For 18 point defects in crystals that contain niobium, the table gives the outward shift of the neighbours and density of states near the Fermi level, all calculated in the unnamed code at the PBEsol level.

```
crystal,crystal structure,defect,mean outward shift of neighbours (Å),DOS within 0.4 eV of the Fermi level (states/eV per atom)
Nb15In,Pm-3m,"Nb vacancy (site 2 of 4), cell of 31 atoms",-0.111,1.082
TiNbB4,P6/mmm,"Nb-on-Ti antisite, cell of 54 atoms",0.024,0.255
Ti3NbSi3Ge,Pm,"Si-on-Ti antisite (site 3 of 3), cell of 32 atoms",0.013,0.552
TiNbCN,R3m,"Nb-on-Ti antisite, cell of 28 atoms",0.031,0.340
HfNbAlC,P-3m1,"Hf-on-Nb antisite, cell of 32 atoms",0.015,0.344
HfTaNbC3,I4mm,"Ta-on-Hf antisite, cell of 30 atoms",-0.032,0.316
Nb6BiSb,Pm-3,"Nb-on-Bi antisite, cell of 32 atoms",-0.043,0.773
HfTiNbN3,Imm2,"Nb-on-Ti antisite, cell of 30 atoms",0.052,0.360
NbW2Si6,C222,"Si-on-W antisite, cell of 36 atoms",0.007,0.313
NbS2,–,"S vacancy, sheet, cell of 35 atoms",0.234,0.563
Nb2Al3Ni,P6_3/mmc,"Al-on-Nb antisite, cell of 36 atoms",0.020,0.522
TaNbP2,Imm2,"Nb vacancy, cell of 31 atoms",0.001,0.453
Nb3ReSe8,–,"Se vacancy (site 2 of 4), sheet, cell of 35 atoms",-0.059,0.460
TaNb2N3,P-6m2,"Nb-on-Ta antisite, cell of 24 atoms",0.010,0.115
NbW2S6,–,"S vacancy (next to 1 Nb and 2 W), sheet, cell of 26 atoms",0.036,0.417
NbMoN2,P-6m2,"N vacancy, cell of 47 atoms",-0.041,0.426
Hf3Nb2CN4,R-3m,"Nb-on-Hf antisite (site 2 of 2), cell of 40 atoms",0.030,0.341
Nb2CN,Pmm2,"N vacancy, cell of 31 atoms",0.033,0.496
```

The outward shift of the neighbours doesn't follow the density of states near the Fermi level in any obvious pattern across this table. The Si-on-Ti antisite in Ti3NbSi3Ge and the S vacancy in NbS2 nearly match in density of states near the Fermi level (0.552 states/eV per atom and 0.563 states/eV per atom), while their values of outward shift of the neighbours, 0.013 Å and 0.234 Å, are clearly apart.